## Table of volume per atom and density for elemental crystals

Calculations with r2SCAN+rVV10, carried out in VASP 6.6.1, yielded the volume per atom and density of the 9 elemental crystals shown in the table.

```
crystal,volume per atom (Å³),density (g/cm³)
Sn (P6_3/mmc),34.9,5.7
V (hcp),13.6,6.2
C (diamond),5.6,3.5
Ge (Cmcm),18.4,6.6
Se (P3_121),27.0,4.9
Rh (fcc),13.7,12.5
As (R-3m),21.9,5.7
Os (hcp),14.0,22.6
Au (fcc),17.4,18.8
```

No clear relation between the density and the volume per atom is apparent in this table. In terms of mean atomic mass (in u) and volume per atom (in Å³), the density in g/cm³ is given by 1.6605 times the ratio of the two. The volume per atom ranges from 5.6 Å³ for C to 34.9 Å³ for Sn.